Below, the lattice parameters a are listed for 11 crystals with the antifluorite structure. These values were obtained from calculations with PBE in VASP 6.6.1. The mean atomic mass is listed for reference. It follows from the formula and is not a result of the calculations.

```
crystal,a (Å),mean atomic mass (u)
Ga2N,5.682,51.15
Mg2V,6.548,33.18
Li2Sc,6.647,19.61
Ge2Sn,6.794,87.99
Ca2Se,7.057,53.04
Ba2S,7.614,102.24
Mg2I,7.640,58.50
K2Os,7.935,89.48
Ba2Be,7.945,94.56
Rb2Ir,8.051,121.05
Cs2I,9.527,130.91
```

The lattice parameter a is largest for Cs2I (9.527 Å) and smallest for Ga2N (5.682 Å). The lattice parameter a and the mean atomic mass broadly rise together: the crystals with a larger lattice parameter a mostly have a higher mean atomic mass. An exception is seen with Li2Sc and Ga2N: Li2Sc has the larger lattice parameter a (6.647 Å against 5.682 Å), yet its mean atomic mass (19.61 u) is lower than that of Ga2N (51.15 u).